Listed below are the lattice parameter a and lattice parameter b of 9 crystals of space group I2_12_12_1 that contain sulfur, each of them calculated at the PBEsol level with GPAW.

```
crystal  a (Å)   b (Å)
GaCuSeS  5.427  5.4584
SiSeS    5.544  5.7379
GeSeS    5.576  5.7736
MgZnSeS  5.653  5.6728
LiGaSeS  5.655  5.8076
AlAgSeS  5.685  5.8433
GaAgSeS  5.693  5.8784
LiInSeS  5.733  5.9035
InAgTeS  6.011  6.1858
```

Within this set, InAgTeS has the largest lattice parameter a, at 6.011 Å, whereas GaCuSeS has the smallest lattice parameter a, at 5.427 Å. In most cases, a crystal whose lattice parameter a is larger than that of another also has the larger lattice parameter b of the two, though some pairs depart from this pattern. An exception can be seen in MgZnSeS compared with SiSeS, since MgZnSeS has a larger lattice parameter a (5.653 Å as opposed to 5.544 Å) but a smaller lattice parameter b (5.6728 Å as opposed to 5.7379 Å). The mean lattice parameter a is 5.796 Å among the 3 crystals that contain silver and 5.598 Å among those that do not.